# Calculated band gap, effective electron mass and effective hole mass of crystals that contain gallium

For 6 crystals that contain gallium, the table gives the band gap, effective electron mass and effective hole mass as r2SCAN calculations in GPAW yield them. Before these calculations, the crystal structures had been relaxed with PBEsol. The formula alone determines the mean atomic mass, so this column is not a calculated result.

| crystal | band gap (eV) | mean atomic mass (u) | electron mass (mₑ) | hole mass (mₑ) |
|---|---|---|---|---|
| Ga3In3As2P4 (Cm) | 0.80 | 69 | 0.08 | 0.2 |
| AlGa2As3 (I-4m2) | 1.42 | 65 | 0.09 | 0.2 |
| Ga4SbAsP2 (Pmm2) | 0.83 | 67 | 0.11 | 0.2 |
| Ga2InP3 (I-4m2) | 1.70 | 58 | 0.15 | 0.2 |
| GaN (wurtzite) | 2.52 | 42 | 0.19 | 0.4 |
| GaAl3N4 (P-43m) | 4.04 | 26 | 0.43 | 0.6 |

At the top of the range in band gap stands GaAl3N4 with 4.04 eV. At the bottom stands Ga3In3As2P4 with 0.80 eV. Sorting the crystals by mean atomic mass gives exactly the reverse of the order by band gap, without exception. A mean band gap of 1.02 eV characterizes the 3 crystals that contain arsenic, while the remaining crystals average 2.75 eV.